Overview of mean nearest-neighbour distance, Poisson's ratio, transverse speed of sound and shear modulus in crystals that contain sulfur

This table collects calculated mean nearest-neighbour distance, Poisson's ratio, transverse speed of sound and shear modulus for 12 crystals that contain sulfur, obtained with PBE in the unnamed plane-wave code.

| crystal | mean nearest-neighbour distance (Å) | Poisson's ratio | transverse speed of sound (km/s) | shear modulus (GPa) |
|---|---|---|---|---|
| Tl3AsSeS2 (Cm) | 2.63 | 0.34 | 0.79 | 4 |
| Hg3TeS2 (I-4m2) | 2.66 | 0.37 | 1.32 | 13 |
| ZnHg2Te2S (Cm) | 2.55 | 0.32 | 1.56 | 17 |
| Cd6TeSe2S3 (Cm) | 2.62 | 0.35 | 1.73 | 15 |
| Pb7SeS6 (C2/m) | 3.00 | 0.26 | 2.00 | 30 |
| Zn2Cd2SeS3 (P3m1) | 2.45 | 0.33 | 2.16 | 22 |
| Li3SI (R3) | 2.54 | 0.25 | 2.37 | 16 |
| TiSn3S8 (R-3m) | 2.53 | 0.25 | 2.45 | 23 |
| ZnCdSiS4 (Imma) | 2.38 | 0.35 | 2.51 | 25 |
| MgCu2SiS4 (Pmn2_1) | 2.23 | 0.32 | 2.94 | 29 |
| Mg2ZrTiS6 (R3) | 2.48 | 0.31 | 3.19 | 32 |
| ZrSO (P2_13) | 2.26 | 0.32 | 3.28 | 52 |

- The highest transverse speed of sound in the table belongs to ZrSO (3.28 km/s), the lowest to Tl3AsSeS2 (0.79 km/s).
- Most crystals with a higher transverse speed of sound also show a higher shear modulus, although the pattern is not strict.
- Compare TiSn3S8 and Pb7SeS6: the transverse speed of sound is 2.45 km/s for TiSn3S8 and 2.00 km/s for Pb7SeS6, yet the shear modulus of TiSn3S8, 23 GPa, is lower than that of Pb7SeS6, 30 GPa.